**Table of band gaps for crystals of space group Cmmm that contain silicon**

I ran PBEsol calculations in Elk for 8 crystals of space group Cmmm that contain silicon and collected their band gaps in the table below. Before these calculations, all structures had been relaxed with r2SCAN. Mean atomic masses are taken from the formulas, not from the calculations.

| crystal | mean atomic mass (u) | band gap (eV) |
|---|---|---|
| TiSiO4 | 23.32 | 1.01 |
| TiSi | 37.98 | 0.00 |
| CoNi3Si8 | 38.31 | 0.00 |
| ZrSi | 59.65 | 0.00 |
| ZrSiO4 | 30.55 | 1.32 |
| SnSiO4 | 35.13 | 2.15 |
| SiGeO4 | 27.45 | 3.15 |
| WSi | 105.96 | 0.00 |

The data show an inverse link between mean atomic mass and band gap, although some crystals may not follow it. Not every crystal fits. Compared with TiSiO4, SnSiO4 has a higher mean atomic mass (35.13 u versus 23.32 u) but a larger band gap (2.15 eV versus 1.01 eV).